## Crystals of four elements: band gap, effective hole mass and effective electron mass

I ran r2SCAN calculations in VASP for 11 crystals of four elements. The table gives the resulting band gap, effective hole mass and effective electron mass for each of them. The crystal structures come from an earlier relaxation with PBE.

```
crystal,structure,band gap (eV),hole mass (mₑ),electron mass (mₑ)
MgPb4Te2Se3,R3m,0.7,0.181,0.2
Al3Ga2SbAs4,R3m,0.3,0.181,0.1
AlGa4P2N3,Cm,0.4,0.425,0.1
SrSi2PbO6,P4/mmm,2.5,0.694,0.3
Mg6ZnCdO8,C2/m,3.2,1.100,0.4
Zr2TiGeO8,P-4m2,1.7,1.319,0.4
CsLaNb2O7,P4/mmm,2.0,1.553,0.5
HfSi2SnO8,P3,3.9,1.587,1.0
Mg2TiSiO6,R3,3.8,1.657,2.3
VBi2SbO8,P-1,1.4,2.371,0.6
LiAgSO4,P6_3,3.2,5.391,0.6
```

If I take only the 8 crystals that contain oxygen, the mean effective hole mass is 1.959 mₑ. Without them it is 0.262 mₑ. I see a tendency for effective hole mass and effective electron mass to go up together, with some exceptions. Among the exceptions I count LiAgSO4 and Mg2TiSiO6. Here the crystal with the larger effective hole mass, LiAgSO4 (5.391 mₑ against 1.657 mₑ), has the smaller effective electron mass (0.6 mₑ against 2.3 mₑ).

Calculations of this kind do not tell us whether all of these crystals can be made, and some of them exist only on paper.